### Computed mean nearest-neighbour distance and density across crystals of 5 elements

The table lists mean nearest-neighbour distance and density for 13 crystals of 5 elements, calculated with PBE in VASP. Mean atomic masses come from the chemical formulas, not from the calculations.

```
crystal,structure,mean nearest-neighbour distance (Å),density (g/cm³),mean atomic mass (u)
MnFeNiPdPt4,Amm2,2.669,15.2,132
BaNaGa2InP4,P-42m,2.622,3.6,60
KNaPbPN,Pmm2,2.605,3.8,63
Ga4In4Sb5AsP2,Fmm2,2.603,5.2,93
Al2In2SbAsP2,Pm,2.478,4.2,68
Al2In2SbAs2N,Pmm2,2.351,5.0,71
Al3Ga3In2As6N2,C2,2.233,4.9,62
BaTiSnPbO6,F-43m,2.175,7.5,61
BaSrCrBiO6,F-43m,2.145,6.6,58
Na4Ta2NbBiO12,I4/mmm,2.139,6.0,47
CaTiRuPbO6,I-4,2.091,6.8,49
MnSnSbAsO8,Cm,1.847,4.9,42
Be2TlBO3F2,R32,1.627,4.5,35
```

Of all entries, MnFeNiPdPt4 has the largest mean nearest-neighbour distance, 2.669 Å, and Be2TlBO3F2 the smallest, 1.627 Å. Across the table, mean nearest-neighbour distances and mean atomic masses mostly rise together. Not every pair follows the rule. The mean nearest-neighbour distance of BaNaGa2InP4 is larger than that of Al2In2SbAs2N, 2.622 Å against 2.351 Å, yet its mean atomic mass, 60 u, is lower than that of Al2In2SbAs2N, 71 u.